For 8 crystals that contain aluminium, the minimum direct gap and effective hole mass were calculated with PBEsol using CP2K. The results are given in the table below. These calculations were performed on structures previously relaxed with LDA. The values of mean atomic mass were taken from the formulas and were not part of the computed results.

```
crystal            minimum direct gap (eV)  hole mass (mₑ)  mean atomic mass (u)
Al3Sb2As (Imm2)                       1.01             0.2                    67
Sc2AlGaO6 (P-6m2)                     3.49             1.1                    28
Al4GaInN6 (P3m1)                      1.59             0.8                    31
ScAlO3 (C2/m)                         4.03             2.0                    24
VAlPb2O6 (Amm2)                       1.00             0.4                    59
Al4InBN6 (P3m1)                       1.46             0.7                    26
Al2Cu2Se3S (C2)                       1.12             0.4                    56
AlGaO3 (C2/m)                         3.31             4.0                    29
```

Among these crystals, the minimum direct gap reached its maximum of 4.03 eV for ScAlO3 and its minimum of 1.00 eV for VAlPb2O6. On the whole, the minimum direct gap and the effective hole mass rose together: crystals whose minimum direct gap was larger mostly also had a larger effective hole mass. For Al3Sb2As and VAlPb2O6, the relation was reversed: Al3Sb2As had the larger minimum direct gap (1.01 eV, compared with 1.00 eV), yet its effective hole mass (0.2 mₑ) was smaller than that of VAlPb2O6 (0.4 mₑ). The mean minimum direct gap was 2.96 eV among the 4 crystals that contain oxygen and 1.29 eV among those that did not.